Calculated density, formation energy and mean nearest-neighbour distance of crystals that contain titanium

This table contains 7 crystals that contain titanium and their density, formation energy and mean nearest-neighbour distance, each calculated with r2SCAN in VASP.

| crystal | structure | density (g/cm³) | formation energy (eV/atom) | mean nearest-neighbour distance (Å) |
|---|---|---|---|---|
| Mg4HfTiO8 | P222_1 | 4.8 | -3.2930 | 1.9748 |
| TiSe2 | Pbcn | 5.2 | -1.1879 | 2.4690 |
| Ti2AlMoC2 | P6_3mc | 5.4 | -0.7523 | 2.2173 |
| TiN | Pm-3m | 4.4 | -0.8614 | 2.0577 |
| TiNbO4 | I-4m2 | 4.6 | -3.0676 | 1.9973 |
| Ti2SiGe3 | C222 | 6.2 | -0.4155 | 2.5850 |
| Sr3Sc2TiO9 | P-3m1 | 4.6 | -3.2074 | 2.1575 |

At -0.4155 eV/atom, the formation energy of Ti2SiGe3 is the highest in the set. That of Mg4HfTiO8, -3.2930 eV/atom, is the lowest. Crystals with a larger mean nearest-neighbour distance tend to have a higher formation energy. The tendency does not hold for TiSe2 and Ti2AlMoC2. The mean nearest-neighbour distance of TiSe2 is larger, 2.4690 Å against 2.2173 Å, but its formation energy, -1.1879 eV/atom, is lower than that of Ti2AlMoC2, -0.7523 eV/atom. The 3 crystals that contain oxygen have a mean formation energy of -3.1893 eV/atom, the others one of -0.8043 eV/atom.